**Calculated effective electron mass, band gap and formation energy of crystals of space group P1**

The table lists effective electron mass, band gap and formation energy for 17 crystals of space group P1, calculated with PBE in GPAW. Unlike the other columns, the mean atomic mass follows from the formula alone.

```json
[
  {"crystal": "Al5GaSb2As4", "electron mass (mₑ)": 0.084, "mean atomic mass (u)": 62.3, "band gap (eV)": 0.9, "formation energy (eV/atom)": -0.3454},
  {"crystal": "Ga4Ag4TeSeS6", "electron mass (mₑ)": 0.109, "mean atomic mass (u)": 69.3, "band gap (eV)": 0.7, "formation energy (eV/atom)": -0.4647},
  {"crystal": "NaAg3Ge2S6", "electron mass (mₑ)": 0.167, "mean atomic mass (u)": 57.0, "band gap (eV)": 0.8, "formation energy (eV/atom)": -0.3814},
  {"crystal": "Al4Sb2AsP", "electron mass (mₑ)": 0.186, "mean atomic mass (u)": 57.2, "band gap (eV)": 0.8, "formation energy (eV/atom)": -0.3290},
  {"crystal": "Al2Ga2Se3S3", "electron mass (mₑ)": 0.241, "mean atomic mass (u)": 52.7, "band gap (eV)": 1.6, "formation energy (eV/atom)": -0.7837},
  {"crystal": "Mg4SiGe3N8", "electron mass (mₑ)": 0.269, "mean atomic mass (u)": 28.5, "band gap (eV)": 3.0, "formation energy (eV/atom)": -0.6881},
  {"crystal": "SiGe3N4O2", "electron mass (mₑ)": 0.372, "mean atomic mass (u)": 33.4, "band gap (eV)": 3.1, "formation energy (eV/atom)": -0.7463},
  {"crystal": "SiGe3C2S2O2", "electron mass (mₑ)": 0.435, "mean atomic mass (u)": 36.6, "band gap (eV)": 1.8, "formation energy (eV/atom)": -0.3258},
  {"crystal": "RbKIn2B2P4H2O18", "electron mass (mₑ)": 0.635, "mean atomic mass (u)": 26.3, "band gap (eV)": 4.1, "formation energy (eV/atom)": -2.0592},
  {"crystal": "AlInP6O18", "electron mass (mₑ)": 0.753, "mean atomic mass (u)": 23.7, "band gap (eV)": 4.7, "formation energy (eV/atom)": -2.1169},
  {"crystal": "HfSi2PbN4O2", "electron mass (mₑ)": 0.810, "mean atomic mass (u)": 53.0, "band gap (eV)": 1.5, "formation energy (eV/atom)": -0.9973},
  {"crystal": "SiGeTeS3", "electron mass (mₑ)": 0.851, "mean atomic mass (u)": 54.1, "band gap (eV)": 1.4, "formation energy (eV/atom)": -0.3541},
  {"crystal": "ScAgTeS", "electron mass (mₑ)": 0.902, "mean atomic mass (u)": 78.1, "band gap (eV)": 1.2, "formation energy (eV/atom)": -0.8883},
  {"crystal": "ZrHfSi2N4O2", "electron mass (mₑ)": 1.228, "mean atomic mass (u)": 41.4, "band gap (eV)": 2.9, "formation energy (eV/atom)": -1.6859},
  {"crystal": "LaYTa2O8", "electron mass (mₑ)": 1.249, "mean atomic mass (u)": 59.8, "band gap (eV)": 3.0, "formation energy (eV/atom)": -3.1260},
  {"crystal": "TiSiSnO6", "electron mass (mₑ)": 1.299, "mean atomic mass (u)": 32.3, "band gap (eV)": 3.5, "formation energy (eV/atom)": -2.3292},
  {"crystal": "ZrHf3O8", "electron mass (mₑ)": 1.971, "mean atomic mass (u)": 62.9, "band gap (eV)": 4.1, "formation energy (eV/atom)": -3.4379}
]
```

Of all entries, ZrHf3O8 has the largest effective electron mass, at 1.971 mₑ, and Al5GaSb2As4 the smallest, at 0.084 mₑ. Crystals whose effective electron mass is larger tend to have a lower formation energy. Compared with Ga4Ag4TeSeS6, SiGe3C2S2O2 has a larger effective electron mass (0.435 mₑ, 0.109 mₑ) and still a higher formation energy (-0.3258 eV/atom, -0.4647 eV/atom). For the 3 entries that contain hafnium, the mean effective electron mass comes to 1.336 mₑ, compared with 0.539 mₑ for the rest. PBE usually gives band gaps smaller than measured.